Calculated values (PBE, the unnamed code) of the distance to the site's neighbours and change in volume per atom for 12 point defects in crystals that contain indium follow.

```
crystal      crystal structure                      defect  mean distance to neighbours (Å)  change in volume (%)
In2CS                      R3m  Si-doped, cell of 52 atoms                            1.802                 -0.89
In                         hcp  Mg-doped, cell of 36 atoms                            3.354                 -0.72
AlIn5As6                    Cm  Si-doped, cell of 24 atoms                            2.572                 -0.52
Zr3HfIn6Au6              I-42m                    8.33% Sn                            3.108                  0.13
In2PN                    P-4m2  Sn-doped, cell of 32 atoms                            2.346                  0.24
InSb               zinc blende  Sn-doped, cell of 32 atoms                            2.901                  0.73
InCuO2                    R-3m  Sn-doped, cell of 28 atoms                            2.145                  0.95
Ga5InAsP5                 P3m1                      20% Ti                            2.470                  1.03
InAlN2                   I-42d  Pb-doped, cell of 32 atoms                            2.301                  1.55
In2AsP                     R3m  Sn-doped, cell of 28 atoms                            2.781                  1.72
Mg2InSn                   Cmmm                    6.25% Pb                            3.329                  1.80
Al3In2Sb5                  R3m  Pb-doped, cell of 30 atoms                            3.000                  2.85
```

Change in volume per atom ranges from -0.89 % for Si-doped In2CS to 2.85 % for Pb-doped Al3In2Sb5. Here change in volume per atom and distance to the site's neighbours vary without a clear connection.